Calculations with LDA in GPAW supplied the band gaps shown here for 13 crystals that contain oxygen. All crystal structures had been relaxed with PBEsol before these calculations. Only the formula is needed for the mean atomic mass, so it is not a result of the calculations.

| crystal | structure | mean atomic mass (u) | band gap (eV) |
|---|---|---|---|
| HfO2 | P4_2/nmc | 70.2 | 4.43 |
| Ba2ZrHf2TiPb2O12 | Fmmm | 68.9 | 2.73 |
| K2HgO2 | I4/mmm | 62.2 | 2.08 |
| Ta3VO10 | Pm | 53.8 | 1.43 |
| ZnWO4 | P2/c | 52.2 | 2.76 |
| Sr4Zr2HfTiO12 | P4/m | 47.6 | 2.75 |
| GaInO3 | R32 | 46.5 | 1.57 |
| Al4TeSeO2 | Fmm2 | 43.3 | 0.00 |
| HfTi2NbO8 | Cmm2 | 41.3 | 0.00 |
| ZnCuO2 | Pmmn | 40.2 | 0.00 |
| Ti3GeO8 | P3m1 | 28.7 | 3.37 |
| NaCaO2 | P4/mmm | 23.8 | 0.00 |
| SiO2 | P1 | 20.0 | 5.64 |

Between band gap and mean atomic mass, the table shows no evident link.

Measured band gaps are usually larger than those calculated with LDA.